### Density of states near the Fermi level and work function of films that contain hafnium

The table below lists the density of states near the Fermi level and work function of 7 films that contain hafnium, all calculated with RPBE in GPAW. Before these calculations, all structures were relaxed with a different method, PBEsol.

| crystal | crystal structure | film | DOS within 0.2 eV of the Fermi level (states/eV per atom) | work function (eV) |
|---|---|---|---|---|
| HfN(001) | rock salt | 6.8 Å | 0.3 | 2.097 |
| HfTiN2(110) | P4/mmm | 6.6 Å | 0.4 | 2.272 |
| Hf2Ti3W5C10(11-20) | – | 8 Å, Hf at the surface | 0.5 | 3.833 |
| Zr2Hf2ZnAg(110) | – | 9 Å, Ag at the surface | 1.1 | 3.902 |
| ZrHfZn(110) | – | 9 Å, Zn at the surface | 1.0 | 3.980 |
| MgZr2Hf2Zn(110) | – | 9 Å, Mg at the surface | 1.0 | 4.038 |
| Hf3Ni5Pd2Si5(110) | – | 10 Å, Pd at the surface | 0.7 | 4.461 |

On the whole, the density of states near the Fermi level rises along with the work function: where the work function is larger, the density of states near the Fermi level is usually higher too. Contrary to this tendency, Hf3Ni5Pd2Si5(110) has a larger work function than Zr2Hf2ZnAg(110) (4.461 eV against 3.902 eV), while its density of states near the Fermi level is lower (0.7 states/eV per atom against 1.1 states/eV per atom).

The work function ranges from 2.097 eV for HfN(001) up to 4.461 eV for Hf3Ni5Pd2Si5(110). Compare Hf2Ti3W5C10(11-20) and Zr2Hf2ZnAg(110): their work function is almost the same (3.833 eV and 3.902 eV), but their density of states near the Fermi level clearly differs, 0.5 states/eV per atom against 1.1 states/eV per atom.